We calculated the volumes per atom of 11 crystals of space group P6_3/mmc using rev-vdW-DF2 as implemented in CP2K, and the results are collected in the following table. Unlike the other columns, the mean atomic mass was obtained from the formula rather than from the calculations.

| crystal | mean atomic mass (u) | volume per atom (Å³) |
|---|---|---|
| Pt2Ge | 154.3 | 15.971 |
| WS2 | 82.7 | 18.002 |
| InS | 73.4 | 26.977 |
| WN | 98.9 | 10.114 |
| BAs | 42.9 | 18.484 |
| WTe2 | 146.3 | 26.554 |
| Si | 28.1 | 20.315 |
| HfSe2 | 112.1 | 25.293 |
| TaSe2 | 113.0 | 22.536 |
| WSe2 | 113.9 | 20.967 |
| WO2 | 71.9 | 11.440 |

The largest volume per atom in the table is found for InS, at 26.977 Å³, and the smallest for WN, at 10.114 Å³. Comparing the mean atomic mass with the volume per atom, we find no clear trend in this table. In the series WO2 11.440 Å³, WS2 18.002 Å³, WSe2 20.967 Å³, WTe2 26.554 Å³, in which a single element is replaced by the next one down its group, the volume per atom increases at each step.